### A look at Poisson's ratio and mean nearest-neighbour distance in crystals of four elements

Calculations with PET-MAD-S 1.6 in UPET give the Poisson's ratio and mean nearest-neighbour distance of 13 crystals of four elements, collected in the table below.

| crystal | Poisson's ratio | mean nearest-neighbour distance (Å) |
|---|---|---|
| Pb4TeSe2S (C2/m) | 0.294 | 3.0732 |
| NbWMoSi6 (Fmm2) | 0.161 | 2.6082 |
| ZrCdAu6Se6 (R3) | 0.290 | 2.5206 |
| Cd4TeSeS2 (P3m1) | 0.358 | 2.5966 |
| AlInBAs3 (Cm) | 0.246 | 2.2507 |
| NaYTeSe (R3m) | 0.227 | 2.9843 |
| ScAlGa2S6 (R3) | 0.331 | 2.4033 |
| Hf3Al2WC2 (P3m1) | 0.190 | 2.3750 |
| Mg3Zn3Te5Se (P3m1) | 0.311 | 2.6583 |
| Sr2AlInSn2 (P6_3mc) | 0.236 | 3.0069 |
| ScAl3Ga4P8 (Fmm2) | 0.303 | 2.3829 |
| Na3LiGa4S8 (P-4) | 0.355 | 2.3816 |
| Ti2VMoN4 (Cm) | 0.285 | 2.0614 |

Knowing the mean nearest-neighbour distance of a crystal here says little about its Poisson's ratio. In mean nearest-neighbour distance, Hf3Al2WC2 and Na3LiGa4S8 hardly differ (2.3750 Å and 2.3816 Å), yet the Poisson's ratio of Hf3Al2WC2 is 0.190 while that of Na3LiGa4S8 is 0.355. For Poisson's ratio, the 4 crystals that contain sulfur average 0.335, against 0.250 for the others.